### Table of elastic constant C33, volume per atom and maximum zone-centre phonon frequency without LO shift for crystals of space group R3m

Below are 9 crystals of space group R3m with their elastic constant C33, volume per atom and maximum zone-centre phonon frequency without LO shift, each calculated with PET-OMAD-S using UPET 0.3.1.

```
crystal     C33 (GPa)  volume per atom (Å³)  max. phonon at Γ, no LO shift (cm⁻¹)
ScAlB2N4       602.34                   8.9                                1110.8
Zr2Nb2MoN5     218.65                  10.8                                 571.7
Al2NiCu        240.71                  13.0                                 358.0
TiNbSiC        309.96                  13.3                                 665.9
Al5As2PN2      218.39                  16.9                                 692.6
Na4HgRh2Si      39.89                  17.8                                 295.3
Al4GaAs2P3     145.39                  21.4                                 447.6
Si5Ge4Sn       137.38                  22.3                                 475.2
CdHgTeS         81.25                  29.5                                 255.5
```

The elastic constant C33 is highest for ScAlB2N4 (602.34 GPa) and lowest for Na4HgRh2Si (39.89 GPa). Elastic constant C33 and volume per atom mostly move in opposite directions here.

Compare TiNbSiC and Zr2Nb2MoN5: the elastic constant C33 is 309.96 GPa against 218.65 GPa, the volume per atom 13.3 Å³ against 10.8 Å³, so TiNbSiC combines a higher elastic constant C33 with a volume per atom that is larger. The elastic constant C33 averages 346.46 GPa over the 3 crystals that contain nitrogen and 159.10 GPa over all others.